## Table of shear modulus and basal-plane lattice thermal conductivity at 300 K for crystals of space group I-4m2

I calculated the shear modulus and basal-plane lattice thermal conductivity at 300 K of 10 crystals of space group I-4m2 with PBEsol in VASP, and the table below lists the results.

```
crystal      shear modulus (GPa)  basal-plane lattice thermal conductivity at 300 K (W/(m K))
GaB2SbAs2                  72.55                                                        66.58
Al2GaAs2P                  42.74                                                        31.80
Mg2CdS3                    17.79                                                        11.33
AlGa2In2As5                34.36                                                        17.98
Mg3SeS2                    17.09                                                        14.82
Hg3TeS2                    13.33                                                         0.65
ZrHfSi2O8                 106.32                                                        16.06
AlGa2In2Sb5                25.37                                                        12.38
Mg2Zn2CdSe5                19.04                                                         7.76
Ga3P2N                     60.76                                                        30.24
```

The shear modulus ranges from 13.33 GPa for Hg3TeS2 to 106.32 GPa for ZrHfSi2O8. Where the shear modulus is higher, the basal-plane lattice thermal conductivity at 300 K tends to be higher too, with some exceptions. Compare ZrHfSi2O8 with Al2GaAs2P: the first has the higher shear modulus (106.32 GPa against 42.74 GPa) and still the lower basal-plane lattice thermal conductivity at 300 K (16.06 W/(m K) against 31.80 W/(m K)). Mean shear modulus: 16.07 GPa over the 3 crystals that contain sulfur, 51.59 GPa over the rest.